### Results for crystals with the half-Heusler structure that contain silicon: density, Fermi velocity, lattice parameter a and formation energy

This table contains calculated values of density, Fermi velocity, lattice parameter a and formation energy for 9 crystals with the half-Heusler structure that contain silicon. The calculations used r2SCAN and were carried out in GPAW 26.7.0.

\begin{tabular}{lrrrr}
\hline
crystal & density (g/cm³) & mean Fermi velocity (×10⁵ m/s) & a (Å) & formation energy (eV/atom) \\
\hline
VNiSi & 5.6 & 1.453 & 5.4591 & -0.381 \\
TiCoSi & 5.3 & 1.630 & 5.5444 & -0.539 \\
TiMoSi & 5.4 & 2.237 & 5.9580 & 0.321 \\
VRuSi & 6.5 & 2.368 & 5.6985 & -0.308 \\
HgPtSi & 12.0 & 8.697 & 6.1688 & 0.044 \\
PtSiPb & 11.3 & 8.719 & 6.3315 & -0.048 \\
LiPtSi & 8.2 & 8.731 & 5.7043 & -0.551 \\
CdPtSi & 9.9 & 10.259 & 6.0876 & -0.213 \\
ZnPtSi & 9.8 & 10.659 & 5.8110 & -0.446 \\
\hline
\end{tabular}

The largest value of density is found for HgPtSi, the smallest for TiCoSi. The two values are 12.0 g/cm³ and 5.3 g/cm³. On the whole, lattice parameter a follows density. Entries with a higher density mostly show a larger lattice parameter a.

The tendency does not hold for VRuSi compared with TiMoSi. Although the density of VRuSi is higher (6.5 g/cm³ against 5.4 g/cm³), its lattice parameter a, 5.6985 Å, is smaller than the 5.9580 Å of TiMoSi. The density rises step by step along ZnPtSi 9.8 g/cm³, CdPtSi 9.9 g/cm³, HgPtSi 12.0 g/cm³, where only one element changes, each time to the element below it in the same group. Mean density: 10.2 g/cm³ for the 5 crystals that contain platinum, 5.7 g/cm³ for the remaining crystals.